### Results: bulk modulus and band gap of crystals of space group C2/m

This section reports the bulk modulus and band gap of 12 crystals of space group C2/m. The values were calculated with the unnamed plane-wave code, using PBE+D3(BJ). The mean atomic mass listed for each crystal is fixed by its formula rather than computed.

```
crystal      mean atomic mass (u)  bulk modulus (GPa)  band gap (eV)
HfPt2Se6                   115.83                  41            0.2
Pt3Se4S2                   107.25                  64            0.0
As2Te3                     106.53                  35            0.2
InSe                        96.90                  33            0.6
HfSnSeS3                    78.73                  36            0.0
As2Se3                      77.35                  34            0.5
ZrHfS4                      66.33                  39            0.7
P2Se3                       59.77                  31            0.2
Ti2Cd2P3Cl3                 51.98                  38            0.3
As2S3                       49.20                  32            0.9
MgCdCl4                     46.42                  21            3.9
P2S3                        31.63                  28            0.0
```

The lowest bulk modulus was calculated for MgCdCl4, 21 GPa, whereas Pt3Se4S2 reaches the highest bulk modulus in the set, 64 GPa. When the crystals are compared in pairs, the one with the higher bulk modulus usually also has the higher mean atomic mass.

Compare Ti2Cd2P3Cl3 and InSe: the bulk modulus is higher for Ti2Cd2P3Cl3 (38 GPa against 33 GPa), whereas the mean atomic mass of Ti2Cd2P3Cl3 is lower (51.98 u against 96.90 u). This does not follow the tendency. Descending the group for the exchanged element (As2S3 32 GPa, As2Se3 34 GPa, As2Te3 35 GPa), each step raises the bulk modulus.